Calculated net spin moments per atom for crystals that contain yttrium

The net spin moments per atom shown for the following 7 crystals that contain yttrium were obtained by calculation, with r2SCAN as the method and VASP as the code. Structural relaxation was done beforehand, with PBE+U. The column for mean atomic mass needs no calculation, since the formula determines it.

<table>
<tr><th>crystal</th><th>structure</th><th>net moment per atom (μB)</th><th>mean atomic mass (u)</th></tr>
<tr><td>YVW2O8</td><td>P2/c</td><td>0.333</td><td>53.0</td></tr>
<tr><td>Y3FeO6</td><td>Cmc2_1</td><td>0.500</td><td>41.9</td></tr>
<tr><td>RbYCrO4</td><td>P4/nmm</td><td>0.000</td><td>41.5</td></tr>
<tr><td>Ba2Y2Fe4O11</td><td>Cmmm</td><td>0.001</td><td>44.8</td></tr>
<tr><td>YMn6NiO12</td><td>C2/m</td><td>1.250</td><td>33.5</td></tr>
<tr><td>Y2Fe2O5</td><td>Pbam</td><td>0.000</td><td>41.1</td></tr>
<tr><td>Y2MnBe2O7</td><td>P-42_1m</td><td>0.250</td><td>30.2</td></tr>
</table>

There is no clear connection between the mean atomic mass and the net spin moment per atom of these crystals.